**Lattice parameter a and band gap computed for a set of crystals of space group Pc that contain germanium**

We report the lattice parameter a and band gap of 13 crystals of space group Pc that contain germanium. All values were computed with r2SCAN in VASP.

```
crystal	a (Å)	band gap (eV)
YTaSiGe	7.739	0.000
TaNbW2Si6Ge2	6.557	0.000
Ti2SiGe3	6.089	0.000
PdPtSiGe	7.233	0.000
Cd2GeSnAsP3	7.108	0.000
Zn2SiGeSb4	7.064	0.301
Zn2SiGeAs4	6.517	0.926
Zn2GeSnN4	5.339	1.291
Zn2SiGeP4	6.250	1.329
ZnCdSiGeO6	5.032	2.938
Zn2SiGeN4	5.111	3.167
Mg2SiGeN4	5.078	4.065
SiGeO4	5.106	5.054
```

YTaSiGe has the largest lattice parameter a in the table, at 7.739 Å. ZnCdSiGeO6 has the smallest, at 5.032 Å. In most cases, the crystals with a larger lattice parameter a have a smaller band gap. Compare Zn2SiGeSb4 with Ti2SiGe3. The lattice parameter a is larger for Zn2SiGeSb4 (7.064 Å against 6.089 Å). The band gap is larger for Zn2SiGeSb4 (0.301 eV against 0.000 eV). The mean lattice parameter a is 5.176 Å over the 3 crystals that contain nitrogen. It is 6.470 Å over the remaining crystals.